This page collects calculated density of states near the Fermi level and work function for 9 films that contain nickel. The calculations were carried out in the unnamed code at the r2SCAN+rVV10 level. The crystal structures had been relaxed with r2SCAN before these calculations.

```
crystal          crystal structure    film  DOS within 0.2 eV of the Fermi level (states/eV per atom)  work function (eV)
NiSi(001)                    P2_13  11.2 Å                                                       0.31               4.829
Ni3Ag2Sn2(010)                  Cm  10.0 Å                                                       0.61               4.570
LaNi2P2(100)                I4/mmm   7.9 Å                                                       0.69               3.886
ThInNi(10-10)                P-62m   6.3 Å                                                       1.08               3.088
GaNiPdAs(100)               Pmn2_1   7.0 Å                                                       0.48               4.825
Y2Ni2Ge(100)                  Immm   6.1 Å                                                       0.75               3.505
NbAl5Ni2(100)               I4/mmm   7.9 Å                                                       0.33               4.479
Ni4PdPt2(11-20)                R3m   6.6 Å                                                       0.72               4.718
FeCo8Ni3(10-10)              P-31m  11.1 Å                                                       0.80               4.558
```

Crystals with a larger work function tend to have a lower density of states near the Fermi level. Ni4PdPt2(11-20) and NbAl5Ni2(100) go against this. Although the work function of Ni4PdPt2(11-20) (4.718 eV) is larger than that of NbAl5Ni2(100) (4.479 eV), a higher density of states near the Fermi level is obtained for Ni4PdPt2(11-20): 0.72 states/eV per atom against 0.33 states/eV per atom. Of all crystals in the table, NiSi(001) has the lowest density of states near the Fermi level (0.31 states/eV per atom) and ThInNi(10-10) the highest (1.08 states/eV per atom).